The Fermi velocity, density of states near the Fermi level and elastic constant C11 of crystals of three elements from calculation

The table lists the Fermi velocity, density of states near the Fermi level and elastic constant C11 of 10 crystals of three elements. All values were calculated with BEEF-vdW in VASP 6.6.1.

| crystal | structure | mean Fermi velocity (×10⁵ m/s) | DOS within 0.2 eV of the Fermi level (states/eV per atom) | C11 (GPa) |
|---|---|---|---|---|
| GaFeCo2 | Heusler | 6.023 | 0.28 | 245.34 |
| FeCo2Pb | Heusler | 2.100 | 1.03 | 162.95 |
| Fe2CoGe | F-43m | 3.441 | 0.58 | 237.40 |
| AlGaIr2 | P4/mmm | 3.390 | 0.44 | 271.96 |
| InFeCo2 | Heusler | 4.692 | 0.44 | 198.30 |
| TaCuRu2 | Heusler | 2.787 | 1.33 | 273.89 |
| Fe2CoPb | F-43m | 2.902 | 0.89 | 141.49 |
| ZnFeCo2 | Heusler | 2.608 | 0.81 | 193.80 |
| CuPd2Ge | Heusler | 6.579 | 0.51 | 132.96 |
| Fe2CoSn | F-43m | 3.138 | 0.78 | 185.21 |

Sorted by elastic constant C11, the table starts with CuPd2Ge at 132.96 GPa. It ends with TaCuRu2 at 273.89 GPa. In this table, the elastic constant C11 does not follow the density of states near the Fermi level in any clear way. Down the group, the elastic constant C11 falls steadily: Fe2CoGe 237.40 GPa, Fe2CoSn 185.21 GPa, Fe2CoPb 141.49 GPa.